# Elastic constant C11, bulk modulus, elastic constant C13 and transverse speed of sound for crystals that contain oxygen

The table lists elastic constant C11, bulk modulus, elastic constant C13 and transverse speed of sound for 16 crystals that contain oxygen. I calculated all values with MACE-MPA-0+D3(BJ) in MACE.

\begin{tabular}{lrrrrr}
\hline
crystal & structure & C11 (GPa) & bulk modulus (GPa) & C13 (GPa) & transverse speed of sound (km/s) \\
\hline
SnSiO4 & I4\_1md & 419.79 & 219.14 & 161.9 & 3.95 \\
ScAl2GaO6 & R3 & 384.82 & 210.69 & 119.7 & 4.76 \\
ScAlO3 & R3c & 378.48 & 183.14 & 95.0 & 5.09 \\
NaLaTi2O6 & P4/mmm & 349.73 & 196.08 & 132.3 & 4.43 \\
ScAl2Ga2In3O12 & R3 & 337.98 & 171.87 & 96.5 & 3.76 \\
NaLaHf2O6 & P4/mmm & 330.41 & 178.77 & 111.5 & 3.27 \\
ScGaO3 & R3c & 319.48 & 178.83 & 109.8 & 3.95 \\
AlInO3 & R-3c & 303.94 & 188.80 & 89.6 & 2.99 \\
HfTiPb2O6 & P4/mmm & 295.70 & 177.89 & 108.8 & 3.11 \\
Cd2SiSnO6 & R3 & 285.88 & 146.99 & 80.1 & 2.70 \\
YGaIn2O6 & R3 & 267.21 & 154.07 & 97.4 & 3.07 \\
Ba2YTaO6 & P4/mmm & 243.73 & 136.96 & 70.7 & 3.41 \\
Sr2HfPbO6 & P4/m & 211.88 & 138.65 & 89.1 & 3.19 \\
Mg2Zn5O7 & R3m & 210.50 & 134.46 & 88.4 & 2.96 \\
Mg3ZnGe2O8 & P-3m1 & 160.50 & 116.97 & 62.8 & 3.26 \\
Cs2HgS2O6 & R-3m & 70.87 & 37.14 & 21.9 & 1.19 \\
\hline
\end{tabular}

Crystals with a higher elastic constant C13 mostly have a higher bulk modulus too. HfTiPb2O6 and AlInO3 go against this. HfTiPb2O6 has the higher elastic constant C13 (108.8 GPa against 89.6 GPa), yet its bulk modulus is lower: 177.89 GPa against 188.80 GPa. The elastic constant C13 is highest for SnSiO4, with 161.9 GPa, and lowest for Cs2HgS2O6, with 21.9 GPa.